**Crystals of space group Cm: calculated minimum direct gaps**

Here we compare 6 crystals of space group Cm in terms of their minimum direct gaps. The values were computed with HSEsol, using VASP. Before these calculations, all structures were relaxed with LDA. The mean atomic mass column needs no calculation, since it is fixed by the formula of each crystal.

| crystal | mean atomic mass (u) | minimum direct gap (eV) |
|---|---|---|
| SiGe2Sn | 73.01 | 0.69 |
| Cd4TeSe3 | 101.77 | 1.29 |
| Zn4TeSe3 | 78.25 | 1.98 |
| ZrHfIn4Si2O14 | 45.87 | 4.55 |
| Y4ZrHfSi2O14 | 41.16 | 6.33 |
| Sc4ZrHfSi2O14 | 33.17 | 6.68 |

The minimum direct gap spans a range from 0.69 eV for SiGe2Sn to 6.68 eV for Sc4ZrHfSi2O14. As a rule, crystals with a higher mean atomic mass tend to have a smaller minimum direct gap, though the tendency is not strict. Compare Cd4TeSe3 with SiGe2Sn. Although Cd4TeSe3 has the higher mean atomic mass (101.77 u versus 73.01 u), its minimum direct gap of 1.29 eV is larger than that of SiGe2Sn, which is 0.69 eV. For the 3 crystals that contain zirconium, the minimum direct gap averages 5.85 eV. The other crystals in the table average 1.32 eV.